# Change in volume per atom, density of states near the Fermi level and distance to the site's neighbours for a set of point defects in crystals that contain gallium

The following 13 point defects in crystals that contain gallium are listed with their change in volume per atom, density of states near the Fermi level and distance to the site's neighbours, as calculated with PBE in the program VASP.

\begin{tabular}{lrrrrr}
\hline
crystal & crystal structure & defect & change in volume (\%) & DOS within 0.4 eV of the Fermi level (states/eV per atom) & mean distance to neighbours (Å) \\
\hline
Sr2Zr2GaIr4 & C2/m & 16.7\% Hf & -0.132 & 0.59 & 2.7752 \\
GaMo3 & Pm-3n & 25\% Zn & -0.093 & 0.47 & 2.7696 \\
GaIn2Te3 & P-3m1 & 12.5\% Sn & 0.670 & 0.45 & 3.1406 \\
Ta3Nb3Ga4 & Amm2 & 12.5\% Sn & 2.339 & 0.40 & 2.7781 \\
Mg14ZnGa & Amm2 & Au-doped, cell of 32 atoms & -1.898 & 0.39 & 3.0538 \\
Li4Ga2PdPt & R3m & Ge-doped, cell of 32 atoms & -0.169 & 0.33 & 2.6034 \\
ZrGa3 & I4/mmm & 3.7\% Al & -0.061 & 0.31 & 2.9284 \\
Ga5Bi3P2 & Imm2 & 10\% Si & 0.529 & 0.17 & 2.7058 \\
Ga3AsPN & P3m1 & Si-doped, cell of 24 atoms & 0.354 & 0.15 & 2.3596 \\
GaBi & zinc blende & 6.25\% Se & -1.019 & 0.15 & 2.6823 \\
Ga2AsN & P3m1 & 8.33\% Ge & -0.348 & 0.13 & 2.3742 \\
GaBSb2 & R3m & 7.14\% Ge & -2.378 & 0.11 & 2.3268 \\
Ga2PN & P3m1 & 11.1\% S, −2\% biaxial strain in the (0001) plane & 1.006 & 0.09 & 2.4175 \\
\hline
\end{tabular}

Crystals with a higher density of states near the Fermi level tend to have a larger distance to the site's neighbours as well. One counterexample is Sr2Zr2GaIr4 with 16.7% Hf, whose density of states near the Fermi level of 0.59 states/eV per atom is higher than that of Au-doped Mg14ZnGa (0.39 states/eV per atom), although its distance to the site's neighbours, 2.7752 Å, is smaller than the 3.0538 Å of Au-doped Mg14ZnGa. GaMo3 with 25% Zn is another exception: it has the higher density of states near the Fermi level (0.47 states/eV per atom against 0.31 states/eV per atom for ZrGa3 with 3.7% Al), yet its distance to the site's neighbours is smaller, at 2.7696 Å compared with 2.9284 Å. Grouping the table shows a mean density of states near the Fermi level of 0.12 states/eV per atom among the 3 crystals that contain nitrogen and of 0.34 states/eV per atom among the remainder.